**Calculated band gap and estimated Vickers hardness for crystals that contain nitrogen**

Here we turn to 14 crystals that contain nitrogen. Their band gap and estimated Vickers hardness, as calculated with PBEsol in the unnamed code, are listed in the table that follows.

```
crystal     structure  band gap (eV)  estimated Vickers hardness (GPa)
AlIn3P3N         P3m1           0.00                               5.2
GeSn2N4         I-42d           0.71                               5.3
Al5AsP3N          R3m           0.00                               5.6
GaIn5N6          P31m           0.00                               9.0
SiGeSnN4       P2_1/m           1.75                               9.1
GaIn3N4            Pm           0.00                               9.3
Ga3In2AsN4         P1           0.22                               9.7
Al2Ga4P3N3       C222           0.91                              10.4
Ge2SnN4         I-42d           1.04                              10.7
AlGa2In2N5      I-4m2           0.83                              12.2
Si4GeSnN8          Pm           2.72                              12.4
Ge5SnN8           I-4           1.32                              12.5
AlGa5N6          P3m1           2.11                              16.4
B4PN3           P-43m           1.52                              40.2
```

In the table, B4PN3 has the highest estimated Vickers hardness and AlIn3P3N the lowest, with values of 40.2 GPa and 5.2 GPa respectively. The table suggests that the estimated Vickers hardness generally follows the band gap: crystals whose band gap is larger mostly have an estimated Vickers hardness that is higher too. The tendency does not hold for SiGeSnN4 and AlGa2In2N5. With a larger band gap (1.75 eV against 0.83 eV), SiGeSnN4 still has a lower estimated Vickers hardness (9.1 GPa against 12.2 GPa).